For each of 7 crystals of space group P4/nmm that contain germanium, the file records the basal-plane Drude plasma energy, product of resistivity and mean free path, elastic constant C44 and lattice parameter c as calculated with r2SCAN using the unnamed plane-wave code.

\begin{tabular}{lrrrr}
\hline
crystal & basal-plane Drude plasma energy (eV) & resistivity × mean free path (×10⁻¹⁶ Ω m²) & C44 (GPa) & c (Å) \\
\hline
MoSiGe & 2.01 & 62.91 & 186 & 8.025 \\
WSiGe & 2.52 & 50.21 & 193 & 8.010 \\
VSiGe & 4.97 & 12.49 & 180 & 7.991 \\
NaZnGe & 5.85 & 16.86 & 24 & 7.504 \\
TaRuGe & 4.43 & 11.81 & 54 & 6.282 \\
TiRuGe & 3.41 & 21.99 & 37 & 6.041 \\
RuSiGe & 3.12 & 24.71 & 73 & 5.362 \\
\hline
\end{tabular}

As a rule, though not without exception, a higher basal-plane Drude plasma energy is accompanied by a lower elastic constant C44 in this set. The trend does not hold for VSiGe and TiRuGe. Although VSiGe has the higher basal-plane Drude plasma energy of the two (4.97 eV versus 3.41 eV), its elastic constant C44 of 180 GPa is higher than that of TiRuGe (37 GPa). Averaged over the 4 entries that contain silicon, the elastic constant C44 is 158 GPa, compared with 38 GPa for the rest. The highest elastic constant C44 in the table belongs to WSiGe (193 GPa), and the lowest to NaZnGe (24 GPa).